Screening of gallium vacancies: maximum gap near the Fermi level, defect formation energy and outward shift of the neighbours

Listed below are the maximum gap near the Fermi level, defect formation energy and outward shift of the neighbours of 16 gallium vacancies, as obtained from calculations at the PBEsol level with the unnamed code.

| crystal | crystal structure | defect | max. gap near the Fermi level (eV) | defect formation energy (eV) | mean outward shift of neighbours (Å) |
|---|---|---|---|---|---|
| ZnGa2O4 | spinel | Ga vacancy, cell of 27 atoms | 2.092 | 9.190 | 0.173 |
| CaGa2O4 | spinel | Ga vacancy, cell of 27 atoms | 2.705 | 8.958 | 0.283 |
| GaInO3 | Cm | Ga vacancy (4-fold site), cell of 29 atoms | 1.140 | 8.783 | 0.387 |
| YGaO3 | R32 | Ga vacancy, cell of 39 atoms | 3.293 | 7.968 | 0.195 |
| GaAlN2 | Cm | Ga vacancy (site 1 of 3), cell of 35 atoms | 2.158 | 7.673 | 0.161 |
| ScAl3Ga2N6 | Cm | Ga vacancy (site 1 of 2), cell of 35 atoms | 2.400 | 7.600 | 0.181 |
| ScGaN2 | R-3m | Ga vacancy, cell of 27 atoms | 1.639 | 5.632 | 0.145 |
| ZnGa2S4 | I-4 | Ga vacancy (site 2 of 2), cell of 34 atoms | 2.049 | 5.469 | -0.073 |
| Al5Ga3AsP7 | R3m | Ga vacancy (site 2 of 3), cell of 47 atoms | 0.887 | 4.555 | -0.191 |
| Ga2O3 | R-3c | Ga vacancy, cell of 39 atoms | 2.559 | 4.513 | 0.158 |
| Ga2InP3 | I-4m2 | Ga vacancy, cell of 29 atoms | 1.038 | 4.338 | -0.224 |
| Ga5InP6 | Cm | Ga vacancy (site 3 of 3), cell of 35 atoms | 1.297 | 4.332 | -0.167 |
| Ga2InAsP2 | Imm2 | Ga vacancy, cell of 29 atoms | 0.666 | 3.823 | -0.255 |
| Ga2AsP | P-4m2 | Ga vacancy, cell of 31 atoms | 0.899 | 3.762 | -0.259 |
| AlGaCu2Se4 | I-4 | Ga vacancy, cell of 39 atoms | 0.616 | 2.525 | -0.177 |
| Ga2Ag2Te3S | C2 | Ga vacancy, cell of 31 atoms | 0.420 | 2.425 | -0.226 |

In the majority of cases, the crystals of larger maximum gap near the Fermi level are also those of larger outward shift of the neighbours. The Ga vacancy in Ga2O3 and the Ga vacancy in GaInO3 go against this tendency. The Ga vacancy in Ga2O3 has the larger maximum gap near the Fermi level of the two (2.559 eV against 1.140 eV). Yet its outward shift of the neighbours is smaller: 0.158 Å against 0.387 Å.

The Ga vacancy in YGaO3 shows the largest maximum gap near the Fermi level in the set, 3.293 eV, while the smallest maximum gap near the Fermi level, 0.420 eV, is found for the Ga vacancy in Ga2Ag2Te3S. The 5 crystals that contain oxygen have a mean maximum gap near the Fermi level of 2.358 eV, compared with 1.279 eV for the remaining ones.

Defect energies are given for neutral defects, taking the pure elements as the source and sink of exchanged atoms.